We tabulate the Debye temperature, longitudinal speed of sound and minimum optical phonon frequency for 9 crystals that contain platinum. Every entry was calculated. The method is PBEsol, and the program is the unnamed code.

| crystal | structure | elastic Debye temperature (K) | longitudinal speed of sound (km/s) | min. optical phonon at Γ (cm⁻¹) |
|---|---|---|---|---|
| PtIrMo6 | Pm-3 | 372.29 | 5.71 | 94.79 |
| Be2PtRu | P4/mmm | 463.03 | 5.69 | 116.90 |
| CoPtSi | half-Heusler | 367.32 | 5.32 | 232.69 |
| NiPtSiGe | Pmn2_1 | 361.24 | 5.04 | 74.43 |
| ScPtSb | half-Heusler | 299.09 | 4.62 | 157.88 |
| Pd5Pt3 | R-3m | 282.92 | 4.55 | 99.60 |
| LaPtSb | P-6m2 | 203.86 | 3.70 | −39.84 |
| PtSnTe4 | Imma | 140.90 | 2.36 | 24.96 |
| Cs4PdPt | R-3m | 93.18 | 1.91 | 28.35 |

CoPtSi has the highest minimum optical phonon frequency in the table, at 232.69 cm⁻¹. LaPtSb has the lowest, at −39.84 cm⁻¹. The Debye temperature mostly grows with the minimum optical phonon frequency. A few crystals may break this pattern. ScPtSb and PtIrMo6 go against this tendency. ScPtSb has the higher minimum optical phonon frequency, 157.88 cm⁻¹ against 94.79 cm⁻¹. Yet its Debye temperature is lower, 299.09 K against 372.29 K. CoPtSi and Be2PtRu likewise go against the tendency. The minimum optical phonon frequency of CoPtSi (232.69 cm⁻¹) is higher than that of Be2PtRu (116.90 cm⁻¹). Even so, the Debye temperature of CoPtSi (367.32 K) is lower than that of Be2PtRu (463.03 K). In the phonon table, imaginary frequencies appear with a minus sign. Where one appears, the structure is not stable in this form.